Point defects in crystals that contain carbon: defect formation energy, outward shift of the neighbours and maximum shift of a host atom

This screening covers 12 point defects in crystals that contain carbon. For each crystal, the defect formation energy, outward shift of the neighbours and maximum shift of a host atom were computed at the PBEsol level using GPAW.

| crystal | crystal structure | defect | defect formation energy (eV) | mean outward shift of neighbours (Å) | max. shift of a host atom (Å) |
|---|---|---|---|---|---|
| Si4Ge4SnC | Cm | Si vacancy (site 3 of 4), cell of 29 atoms | 0.961 | -0.53 | 1.826 |
| Si2GeC | Pm | C vacancy (site 2 of 3), cell of 23 atoms | 0.008 | -0.19 | 1.129 |
| Si5SnC6 | Pm | Si vacancy (site 3 of 5), cell of 23 atoms | 6.554 | 0.31 | 0.817 |
| Si7SnC8 | Pm | Si vacancy (site 7 of 7), cell of 31 atoms | 7.328 | 0.26 | 0.479 |
| Si5C3 | P-43m | Si-on-C antisite, cell of 32 atoms | 1.042 | 0.32 | 0.339 |
| Si4SnC5 | P3m1 | Si vacancy (site 2 of 4), cell of 39 atoms | 6.939 | 0.26 | 0.305 |
| Ga2CS | R3m | Ga vacancy (3-fold site), cell of 27 atoms | 5.143 | 0.30 | 0.303 |
| VInC2 | R3m | In vacancy, cell of 27 atoms | 4.694 | 0.02 | 0.257 |
| Ge7C | P-43m | C vacancy, cell of 31 atoms | -0.608 | -0.21 | 0.206 |
| YCI | – | I vacancy, sheet, cell of 23 atoms | 2.787 | 0.12 | 0.126 |
| Y3InC | Pm-3m | In vacancy, cell of 34 atoms | 3.821 | 0.07 | 0.077 |
| ZrTaC2 | Pmm2 | Ta-on-Zr antisite (site 1 of 3), cell of 24 atoms | 0.588 | -0.04 | 0.049 |

Crystals with a larger outward shift of the neighbours tend to have a higher defect formation energy. The trend is not strict. An example against the trend is the Si-on-C antisite in Si5C3. Its outward shift of the neighbours of 0.32 Å exceeds the 0.26 Å of the Si vacancy in Si7SnC8. Its defect formation energy of 1.042 eV is nonetheless lower than that of the Si vacancy in Si7SnC8, which is 7.328 eV. Splitting the table helps here. The 3 crystals that contain germanium average -0.31 Å in outward shift of the neighbours, and the rest average 0.18 Å.